None of the values in this table are measured. The surface energy and minimum direct gap of these 16 films that contain phosphorus come from PBEsol calculations carried out in Quantum ESPRESSO.

```
crystal             crystal structure    film  surface energy (J/m²)  minimum direct gap (eV)
Al2In2As3P(010)                    Cm   4.1 Å                   0.58                     1.91
Al2GaIn3As3P3(010)                 Cm  12.3 Å                   0.75                     1.28
Al2GaP3(100)                     Imm2   7.7 Å                   0.96                     1.52
AlIn2Sb2P(11-20)                 P3m1   8.7 Å                   0.35                     1.12
GaIn2As2P(010)                     Cm   8.3 Å                   0.61                     1.12
Ga2PN(100)                     Pmn2_1   5.2 Å                   0.83                     1.56
Al3Ga3Sb2As3P(010)                 Cm  18.4 Å                   0.66                     0.95
AlGa2In2P5(010)                    Cm   5.9 Å                   0.85                     0.82
Al2GaInSb2P2(010)                  Cm   6.2 Å                   0.54                     0.70
NaPF6(001)                      Fm-3m   3.9 Å                   0.10                     7.20
AlGa2InP4(010)                     Cm   9.8 Å                   0.73                     1.68
Al2InAsP2(100)                   Imm2   4.0 Å                   0.67                     1.95
AlP(10-10)                   wurtzite  10.0 Å                   0.88                     1.84
In3As2P(100)                     Imm2   4.3 Å                   0.49                     1.63
Al4SbAs2P(11-20)                  R3m   8.1 Å                   0.70                     1.16
In3Sb2P(11-20)                   P3m1   6.7 Å                   0.48                     0.55
```

The minimum direct gap and the surface energy of these crystals do not follow each other in any clear way. Of all the crystals listed, Al2GaP3(100) has the highest surface energy (0.96 J/m²) and NaPF6(001) the lowest (0.10 J/m²).